Computed net spin moments per atom in crystals of space group Pmmm that contain platinum

Here we consider 11 crystals of space group Pmmm that contain platinum and report their net spin moments per atom, which were calculated at the r2SCAN level with VASP 6.6.1. Before these calculations, the crystal structures had been relaxed with PBEsol. The mean atomic mass simply reflects the formula of each crystal and is not a calculated result. It should be kept in mind that such calculations say nothing about whether every one of these crystals can be synthesised. Some are known only on paper.

| crystal | mean atomic mass (u) | net moment per atom (μB) |
|---|---|---|
| Fe3Ni7PdPt | 73.32 | 1.3 |
| Fe2Ni3Pt3 | 109.13 | 1.3 |
| MnNi5CuPt | 75.88 | 1.0 |
| Mn2Ni4PdPt | 80.77 | 1.4 |
| Mn2FePt | 90.20 | 2.4 |
| MnFe2Ni5Pt4 | 103.37 | 1.3 |
| Fe3Ni5Pt4 | 103.44 | 1.3 |
| FeNiPt2 | 126.17 | 1.2 |
| MnCoNi2Pd2Pt2 | 104.28 | 1.2 |
| FeCoNi2Pt4 | 126.56 | 1.1 |
| Mn2GaPt | 93.67 | 0.0 |

Of all entries, Mn2FePt shows the largest net spin moment per atom and Mn2GaPt the smallest. Knowing the mean atomic mass of a crystal in this set says little about its net spin moment per atom.